Volume per atom, formation energy and band gap of crystals that contain zinc

In this example, 10 crystals that contain zinc are compared. Their volume per atom, formation energy and band gap were calculated with AM05, using SIESTA.

| crystal | volume per atom (Å³) | formation energy (eV/atom) | band gap (eV) |
|---|---|---|---|
| Mg4ZnCdO6 (P-3m1) | 10.169 | -2.22 | 2.227 |
| Mg2Zn3O5 (Imm2) | 11.990 | -1.90 | 1.557 |
| Zn4Te2SeS (Pm) | 25.053 | -0.43 | 1.156 |
| ZnCdSe2 (R3m) | 25.870 | -0.56 | 0.819 |
| ZnPbTe2 (P6_3mc) | 36.922 | -0.18 | 0.664 |
| KZnAs (P6_3mc) | 29.229 | -0.31 | 0.170 |
| ZnCd3S4 (Cmmm) | 18.901 | -0.60 | 0.157 |
| TiZn (WC type) | 14.970 | -0.02 | 0.000 |
| TiZn (CsCl type) | 14.822 | -0.19 | 0.000 |
| LiZn3Ag4 (Im-3m) | 14.907 | -0.14 | 0.000 |

In general, the formation energy tends to be lower where the band gap is larger. This is a tendency, not a strict rule. Not all crystals follow the trend, as Zn4Te2SeS and ZnCd3S4 show. The band gap is larger for Zn4Te2SeS (1.156 eV versus 0.157 eV), but the formation energy of Zn4Te2SeS, -0.43 eV/atom, is higher than that of ZnCd3S4, -0.60 eV/atom.